The table covers 7 point defects in crystals that contain germanium. Each row gives gap between filled and empty levels and maximum atomic spin moment as calculated with PBE, using VASP 6.6.1. The geometries are those relaxed with PBEsol, a separate step with another method.

```
crystal	crystal structure	defect	gap between filled and empty levels (eV)	max. spin moment of an atom (μB)
Si2GeO6	C2	Li interstitial, cell of 37 atoms	0.00	0.26
SiGeN2O	P2_1	16.7% B	0.08	0.25
Si2GeN4	Pm	C-doped, cell of 28 atoms	0.52	0.35
Rb2GeSe3	C2/m	5.56% I	0.24	0.18
GeO2	P4_2/mnm	P-doped, −2% biaxial strain in the (001) plane, cell of 24 atoms	0.41	0.36
SiGeO4	Cmmm	25% N, +2% biaxial strain in the (001) plane	0.27	0.58
SiGe7	P-43m	Ge vacancy (next to 4 Ge), cell of 31 atoms	0.00	0.00
```

As a rule, though not a strict one, a crystal with a larger maximum atomic spin moment also has a larger gap between filled and empty levels. Compare the Li interstitial in Si2GeO6 with Rb2GeSe3 with 5.56% I. The maximum atomic spin moment is 0.26 μB for the Li interstitial in Si2GeO6 and 0.18 μB for Rb2GeSe3 with 5.56% I. The gap between filled and empty levels is 0.00 eV and 0.24 eV. So the Li interstitial in Si2GeO6 has the larger maximum atomic spin moment and yet the smaller gap between filled and empty levels.